# Computed volume per atom, elastic constant C12, density and shear modulus across crystals that contain thallium

The table below lists the volume per atom, elastic constant C12, density and shear modulus of 10 crystals that contain thallium, all calculated with PET-MAD-S 1.6 in UPET.

```
crystal    structure  volume per atom (Å³)  C12 (GPa)  density (g/cm³)  shear modulus (GPa)
LiIn2TlC2      P-6m2                 18.43       32.4             6.98                15.61
AlGa3TlP5        R3m                 21.66       44.0             4.57                41.91
Y3TlP4         Pm-3m                 23.27       27.9             5.31                40.61
ZnTlGe        P6_3mc                 25.39       38.5             7.46                 9.65
TlAgS2         I-42d                 25.67       48.7             6.09                12.61
AlGaTlSb3       P3m1                 31.80       29.9             5.80                21.82
TlCl       rock salt                 33.35        8.6             5.97                 5.72
Tl3Br2Cl       P-6m2                 35.89       14.8             6.23                 7.01
TlBr       rock salt                 37.21        7.0             6.34                 5.10
TlI        rock salt                 43.61        3.9             6.31                 5.02
```

In most cases, a crystal with a larger volume per atom has a lower shear modulus. An exception to the tendency is found in Y3TlP4 and LiIn2TlC2, where the volume per atom is larger for Y3TlP4 (23.27 Å³ versus 18.43 Å³) while the shear modulus of Y3TlP4 is higher (40.61 GPa versus 15.61 GPa).

In the comparison of AlGaTlSb3 with ZnTlGe, the tendency is broken once more. Here AlGaTlSb3 has the larger volume per atom of the two, at 31.80 Å³ against 25.39 Å³, whereas its shear modulus of 21.82 GPa is higher than the 9.65 GPa of ZnTlGe. Along the series TlCl 5.72 GPa, TlBr 5.10 GPa, TlI 5.02 GPa, in which one element moves down its group, the shear modulus falls at each step. AlGa3TlP5 has the highest shear modulus in the table, 41.91 GPa, and TlI the lowest shear modulus, 5.02 GPa.